### Calculated volume per atom and density of states near the Fermi level of crystals that contain magnesium

We calculate the volume per atom and density of states near the Fermi level of 14 crystals that contain magnesium with r2SCAN, using GPAW, and collect the results in the table below.

\begin{tabular}{lrrr}
\hline
crystal & structure & volume per atom (Å³) & DOS within 0.2 eV of the Fermi level (states/eV per atom) \\
\hline
MgSnAs2 & P3m1 & 27.73 & 0.1 \\
MgAuSn & half-Heusler & 22.29 & 0.3 \\
LiMg & P4/mmm & 20.34 & 0.4 \\
YMgScOs & F-43m & 20.33 & 0.7 \\
Mg5Au & R32 & 20.00 & 0.3 \\
MgGeAs2 & R-3m & 19.92 & 0.5 \\
Mg3Cu3As4 & P-43m & 19.86 & 0.5 \\
MgCuSb & half-Heusler & 19.75 & 0.1 \\
MgAuAs & P6\_3mc & 19.62 & 0.1 \\
Li2MgCd & F-43m & 19.26 & 0.4 \\
Li2MgIn & Heusler & 18.64 & 0.3 \\
Mg2InPd & F-43m & 18.26 & 0.2 \\
MgIr2Si & Heusler & 13.42 & 0.3 \\
MgReN2 & P6\_3/mmc & 9.74 & 0.7 \\
\hline
\end{tabular}

The table places MgSnAs2 at one end of the volume per atom range, with 27.73 Å³, and MgReN2 at the other, with 9.74 Å³. We find no clear link between volume per atom and density of states near the Fermi level in these data. With 19.62 Å³ and 19.26 Å³, MgAuAs and Li2MgCd hardly differ in volume per atom. Their densities of states near the Fermi level, 0.1 states/eV per atom and 0.4 states/eV per atom, differ clearly. Averaging the volume per atom gives 21.78 Å³ over the 4 crystals that contain arsenic and 18.20 Å³ over the others.